Below are 9 crystals of space group R3m. The columns give their band gap, volume per atom and density. These values come from PBE+D3(BJ) calculations in Quantum ESPRESSO. The column for mean atomic mass needs no calculation. It follows directly from the formula.

```
crystal,band gap (eV),volume per atom (Å³),mean atomic mass (u),density (g/cm³)
AlGaTl2Te2Se2,0.000,29.7,115,6.409
BeGeS3,0.698,18.6,36,3.175
Cd2PCl,0.000,27.7,73,4.369
Li2Mg2CO,0.000,11.0,15,2.277
AlAgSeO,0.000,16.7,57,5.717
Hg2AsI,0.000,34.0,151,7.371
ZnSnSe2,0.487,26.8,86,5.292
RbNaCl2O8,4.530,17.9,26,2.374
KSe3Cl,0.678,30.6,62,3.381
```

- The volume per atom mostly grows with the mean atomic mass. A few crystals may break this pattern.
- ZnSnSe2 and KSe3Cl go against this tendency. ZnSnSe2 has the higher mean atomic mass, 86 u against 62 u. Yet its volume per atom is smaller, 26.8 Å³ against 30.6 Å³.
- Hg2AsI has the largest volume per atom in the table, at 34.0 Å³. Li2Mg2CO has the smallest, at 11.0 Å³.
- Consider the 3 crystals that contain oxygen. On average their volume per atom is 15.2 Å³. The other crystals average 27.9 Å³.

With PBE+D3(BJ), calculated band gaps tend to be smaller than measured band gaps.